This table gives longitudinal speed of sound, transverse speed of sound, Poisson's ratio and volume per atom for 13 crystals that contain indium, all values calculated with PET-MAD-S 1.6+D3(BJ) in UPET.

```
crystal                  longitudinal speed of sound (km/s)  transverse speed of sound (km/s)  Poisson's ratio  volume per atom (Å³)
Sc2AlIn3N6 (Cm)                                        6.53                             3.289           0.3301                14.151
YAlGa3In3N8 (Pm)                                       6.37                             3.291           0.3182                13.443
In10SbAsP8 (Pm)                                        4.47                             2.352           0.3084                26.417
YGa4InN6 (Cm)                                          6.63                             3.505           0.3062                12.785
InSb (wurtzite)                                        3.56                             1.887           0.3044                34.390
AlIn3SbAsP2 (Pmm2)                                     4.52                             2.450           0.2920                26.526
GaInAs2 (R3m)                                          4.31                             2.391           0.2777                25.250
Ga3In3Sb2P4 (Cm)                                       4.62                             2.562           0.2774                25.244
Ga3In3Sb2As2P2 (Pmn2_1)                                4.33                             2.407           0.2760                26.131
Ga3InSb4 (P-43m)                                       3.83                             2.144           0.2712                29.910
In2TeS (Pmn2_1)                                        3.10                             1.796           0.2469                27.766
Sc4AlIn3N8 (Cm)                                        8.02                             4.758           0.2284                11.251
YSc2InN4 (P2/m)                                        7.69                             4.623           0.2168                12.358
```

Among these crystals the volume per atom is largest for InSb (34.390 Å³) and smallest for Sc4AlIn3N8 (11.251 Å³). Crystals with a larger volume per atom generally have a lower transverse speed of sound. Although the volume per atom of AlIn3SbAsP2 is larger than that of GaInAs2 (26.526 Å³ against 25.250 Å³), its transverse speed of sound is higher (2.450 km/s against 2.391 km/s). For the 5 crystals that contain nitrogen, the mean volume per atom is 12.798 Å³, against 27.704 Å³ for the others.